# Crystals with the Heusler structure: elastic constant C12, elastic constant C11, density and mean nearest-neighbour distance

The following table gathers the elastic constant C12, elastic constant C11, density and mean nearest-neighbour distance of 14 crystals with the Heusler structure. All values come from calculations with PBEsol, carried out in VASP 6.6.1.

| crystal | C12 (GPa) | C11 (GPa) | density (g/cm³) | mean nearest-neighbour distance (Å) |
|---|---|---|---|---|
| Li2TiAl | 45 | 96 | 2.545 | 2.6590 |
| NaLi2Pb | 18 | 36 | 4.840 | 3.0072 |
| Cs2HgS | 15 | 25 | 5.837 | 3.5845 |
| Cs2HgSe | 13 | 22 | 5.989 | 3.6619 |
| Li2InAg | 40 | 53 | 6.021 | 2.7671 |
| AlGaNi2 | 161 | 208 | 7.550 | 2.4821 |
| LiAl2Pt | 113 | 178 | 7.728 | 2.6141 |
| YInCu2 | 75 | 142 | 7.857 | 2.8317 |
| YInAg2 | 81 | 107 | 8.564 | 2.9781 |
| TiInAg2 | 118 | 123 | 8.975 | 2.8331 |
| Ac2ZnHg | 39 | 71 | 9.988 | 3.3876 |
| Ni2PdSn | 187 | 179 | 10.484 | 2.6021 |
| YInAu2 | 97 | 126 | 12.179 | 2.9800 |
| ZrInAu2 | 137 | 157 | 13.149 | 2.9086 |

The elastic constant C12 is highest for Ni2PdSn, where it reaches 187 GPa, and lowest for Cs2HgSe, where it comes to 13 GPa. On the whole, crystals with a higher elastic constant C12 also tend to have a higher elastic constant C11, although the trend is not without exceptions.

The tendency does not hold for TiInAg2 and YInCu2. With a higher elastic constant C12 (118 GPa against 75 GPa), TiInAg2 still has a lower elastic constant C11 (123 GPa against 142 GPa). In the series YInCu2 75 GPa, YInAg2 81 GPa, YInAu2 97 GPa, only one element changes, moving down a group of the periodic table, and the elastic constant C12 rises at every step. If we separate out the 3 crystals that contain mercury, their mean elastic constant C12 comes to 22 GPa, compared with 97 GPa for the others.